The table below lists the electron affinity, minimum direct gap and ionisation energy of 10 films that contain sulfur, as calculated with LAK in VASP. The geometries were not relaxed with the method used here but beforehand with r2SCAN.

| crystal | crystal structure | film | electron affinity (eV) | minimum direct gap (eV) | ionisation energy (eV) |
|---|---|---|---|---|---|
| SnSeS(110) | Imma | 5.3 Å | 4.5 | 1.55 | 5.98 |
| MgHg2S3(11-20) | P3m1 | 8.2 Å | 4.4 | 1.83 | 6.20 |
| Cd2SeS(100) | Pmn2_1 | 8.4 Å | 4.1 | 2.12 | 6.23 |
| BiSI(010) | Pnma | 6.2 Å | 4.0 | 1.83 | 5.80 |
| MgCdS2(11-20) | R-3m | 15.2 Å | 4.0 | 1.48 | 5.43 |
| Ag3PS4(100) | Pmn2_1 | 3.8 Å | 3.4 | 2.27 | 5.54 |
| KBiS2(11-20) | R-3m | 6.1 Å | 3.4 | 1.02 | 4.38 |
| KSbS2(001) | C2/c | 11.7 Å | 3.1 | 1.73 | 4.87 |
| Na2S(111) | antifluorite | 11.3 Å | 1.3 | 3.01 | 4.30 |
| K2S(111) | antifluorite | 17.2 Å | 1.0 | 2.55 | 3.42 |

As a rule, though not always, the crystals whose electron affinity is larger are also those whose ionisation energy is higher. Not every pair fits, however. For SnSeS(110) and Cd2SeS(100) the electron affinity is 4.5 eV and 4.1 eV, and the ionisation energy is 5.98 eV and 6.23 eV, so the larger electron affinity here goes with the lower ionisation energy.

The largest electron affinity in the table belongs to SnSeS(110), at 4.5 eV, and the smallest to K2S(111), at 1.0 eV. Averaged over the 3 crystals that contain potassium, the electron affinity is 2.5 eV. Over the remaining crystals it is 3.7 eV.